# A table of density of states near the Fermi level, distance to the site's neighbours and change in volume per atom for point defects in crystals that contain chromium

The table below lists the density of states near the Fermi level, distance to the site's neighbours and change in volume per atom of 11 point defects in crystals that contain chromium, calculated with PBE in VASP.

```
crystal      crystal structure                      defect  DOS within 0.4 eV of the Fermi level (states/eV per atom)  mean distance to neighbours (Å)  change in volume (%)
CrWB8                     C2/m                     6.25% C                                                       0.15                             1.75                −0.741
NbCrN                   P4/nmm  Mo-doped, cell of 24 atoms                                                       0.39                             2.13                 1.494
Ti2CrN3                  P-3m1                     12.5% W                                                       0.42                             2.15                 0.977
MnCrTl2Cl6              P4/mmm                     16.7% O                                                       0.25                             2.18                −9.618
Ti3Cr3Al2C4               P3m1                    11.1% Nb                                                       0.63                             2.21                 0.600
Cr                         bcc                    12.5% Ti                                                       0.71                             2.49                 4.450
CrAl5                   P6_322  Mn-doped, cell of 36 atoms                                                       0.32                             2.74                −0.244
CrSb2                   I4/mcm  Ge-doped, cell of 24 atoms                                                       0.69                             2.81                −1.901
CrTe                 rock salt  Mn-doped, cell of 32 atoms                                                       0.49                             2.88                 0.141
TaCr2              cubic Laves                    12.5% Ti                                                       0.90                             2.89                −0.432
CrFeTe2                   P3m1                    16.7% In                                                       0.72                             3.51                 6.411
```

- There is a clear tendency in the table. Crystals whose density of states near the Fermi level is higher usually have a distance to the site's neighbours that is larger.
- Not every pair follows this. For Cr with 12.5% Ti and Mn-doped CrTe the density of states near the Fermi level is 0.71 states/eV per atom and 0.49 states/eV per atom, and the distance to the site's neighbours is 2.49 Å and 2.88 Å, so Cr with 12.5% Ti has the higher density of states near the Fermi level but the smaller distance to the site's neighbours.
- The highest density of states near the Fermi level in the table belongs to TaCr2 with 12.5% Ti (0.90 states/eV per atom), the lowest to CrWB8 with 6.25% C (0.15 states/eV per atom).